Table of density and mean nearest-neighbour distance for crystals that contain rhodium

Calculated values of density and mean nearest-neighbour distance are tabulated for 16 crystals that contain rhodium. The method is PBE and the program VASP 6.6.1.

```
crystal     structure  density (g/cm³)  mean nearest-neighbour distance (Å)
AlCuRh           P3m1              7.8                               2.5464
InRh        CsCl type             10.7                               2.8040
LaRh2B2C       I4/mmm              8.0                               1.9541
Fe5CuRh4         P4/m              9.4                               2.5674
NiRh           P4/mmm             10.7                               2.5878
CuRh             Pmmn             10.4                               2.6352
YRh3B           Pm-3m              9.2                               2.2740
Al4Co2NiRh     P4/mmm              6.6                               2.5002
CdRh2Ge3         Fmm2              8.7                               2.6439
HfRhGe          P-62m             11.8                               2.6238
AlRh          WC type              7.5                               2.5545
NiPdRh4S8       F-43m              5.8                               2.3024
AgPtRh3           R3m             13.5                               2.7114
NaLi2Rh3O6       C2/m              6.0                               2.1026
Co2PtRh          R-3m             13.0                               2.6229
Rh3Ru        P6_3/mmc             12.2                               2.6830
```

The mean nearest-neighbour distance and the density tend to rise together. CdRh2Ge3 and NiRh go against this: CdRh2Ge3 has the larger mean nearest-neighbour distance (2.6439 Å against 2.5878 Å), yet its density is lower (8.7 g/cm³ against 10.7 g/cm³).

The tendency also fails for AlRh and YRh3B. Although AlRh has the larger mean nearest-neighbour distance of the two (2.5545 Å, against 2.2740 Å for YRh3B), its density is lower: 7.5 g/cm³ as opposed to 9.2 g/cm³. AgPtRh3 has the highest density in the table (13.5 g/cm³) and NiPdRh4S8 the lowest (5.8 g/cm³). Crystals that contain aluminium (3 of them) have an average density of 7.3 g/cm³, and the others one of 10.0 g/cm³. A similar mean nearest-neighbour distance need not mean a similar density: CdRh2Ge3 and Co2PtRh have mean nearest-neighbour distances of 2.6439 Å and 2.6229 Å but densities of 8.7 g/cm³ and 13.0 g/cm³.